### Calculated surface energy, electron affinity, band gap and ionisation energy for films that contain sodium

We ran PBE calculations in GPAW for 10 films that contain sodium. The table shows the resulting surface energy, electron affinity, band gap and ionisation energy.

\begin{tabular}{lrrrrrr}
\hline
crystal & crystal structure & film & surface energy (J/m²) & electron affinity (eV) & band gap (eV) & ionisation energy (eV) \\
\hline
NaAuO2(100) & C2/m & 6.0 Å & 0.185 & 4.6 & 1.1 & 5.68 \\
Na3AsS4(001) & P-42\_1c & 14.4 Å & 0.242 & 4.2 & 1.7 & 5.94 \\
NaLiAl2S4(11-20) & P3m1 & 9.6 Å & 0.036 & 3.5 & 2.3 & 5.79 \\
NaBiTe2(11-20) & R-3m & 4.5 Å & 0.193 & 3.3 & 1.5 & 4.82 \\
NaBiSe2(001) & Fd-3m & 6.0 Å & 0.168 & 3.3 & 1.7 & 4.91 \\
NaGaSe2(101) & I4/mcm & 4.9 Å & 0.140 & 2.5 & 2.0 & 4.52 \\
NaCuCl2(11-20) & P3m1 & 6.1 Å & 0.126 & 2.5 & 2.0 & 4.51 \\
NaYF4(11-20) & R-3m & 3.9 Å & 0.308 & 1.7 & 6.6 & 8.36 \\
K2NaCl3(11-20) & P-3m1 & 6.5 Å & 0.255 & 1.7 & 4.1 & 5.77 \\
KNaCl2(11-20) & R-3m & 4.3 Å & 0.203 & 1.7 & 4.6 & 6.23 \\
\hline
\end{tabular}

Crystals with a larger electron affinity tend to have a smaller band gap. Not all crystals follow it. Na3AsS4(001) has a larger electron affinity than NaBiTe2(11-20), 4.2 eV versus 3.3 eV. Its band gap, however, is larger: 1.7 eV versus 1.5 eV. Of the crystals listed, 3 contain chlorine. Their electron affinity averages 2.0 eV, against 3.3 eV for the others.